The table below lists the work function and mean nearest-neighbour distance of 12 sheets that contain tellurium, as calculated with PBE in VASP 6.6.1.

```
crystal     work function (eV)  mean nearest-neighbour distance (Å)
CoTe2                    4.910                               2.5520
TaRhTe3S                 4.336                               2.5842
GeTe2                    4.268                               2.6339
TiMoTe3Se                4.779                               2.6578
ZrTiTe2Se2               5.047                               2.6835
TiMoTe4                  5.060                               2.7563
NbWTe4                   4.941                               2.7570
GaSbTeSe2                5.355                               2.7571
Zr2HfMoTe8               4.766                               2.8419
Sn4Te7S                  5.024                               2.9025
LuTe3                    4.766                               3.0903
La3LuTe12                4.910                               3.1485
```

Across these crystals, the mean nearest-neighbour distance varied without any evident pattern with respect to the work function. The mean nearest-neighbour distance ranged from 2.5520 Å for CoTe2 to 3.1485 Å for La3LuTe12.